I calculated the maximum zone-centre phonon frequency without LO shift, shear modulus and elastic constant C13 for 12 crystals of four elements with MACE-MPA-0, using MACE, and put the results in the table below.

```
crystal       structure  max. phonon at Γ, no LO shift (cm⁻¹)  shear modulus (GPa)  C13 (GPa)
Nb4VAlN6           P3m1                                   682                96.17      237.2
Mn2NiSnO6            R3                                   576                70.03      116.9
AlInCu2O5      P6_3/mmc                                   527                28.67      131.1
YScIn2N4          I-4m2                                   493                92.52      124.4
FeRe2SnC         P4/mmm                                   486                88.22      243.7
ZrHgSeO2         P4/mmm                                   478                42.69       26.6
Ti2InFe4As         R-3m                                   271                72.25       93.3
InCoNi2Sb          P3m1                                   271                51.33       58.4
CdHg4TeS4           R3m                                   254                13.71       29.8
ZnCo3NiCu3        P-6m2                                   249                60.12       89.2
Ga2Fe3Co3Ag2       P4mm                                   236                45.20      102.6
BaLaZn2Ge2        P-6m2                                   184                31.59       28.3
```

Of all the crystals listed, Nb4VAlN6 has the highest maximum zone-centre phonon frequency without LO shift and BaLaZn2Ge2 the lowest maximum zone-centre phonon frequency without LO shift: 682 cm⁻¹ and 184 cm⁻¹, respectively. Broadly, the crystals with a higher elastic constant C13 are the ones with a higher maximum zone-centre phonon frequency without LO shift, though there are exceptions. One exception is Ga2Fe3Co3Ag2 compared with ZrHgSeO2: the elastic constant C13 of Ga2Fe3Co3Ag2 is higher (102.6 GPa against 26.6 GPa), but its maximum zone-centre phonon frequency without LO shift is lower, at 236 cm⁻¹ against 478 cm⁻¹. For the 3 crystals that contain cobalt, the mean maximum zone-centre phonon frequency without LO shift is 252 cm⁻¹. For all the others it is 439 cm⁻¹.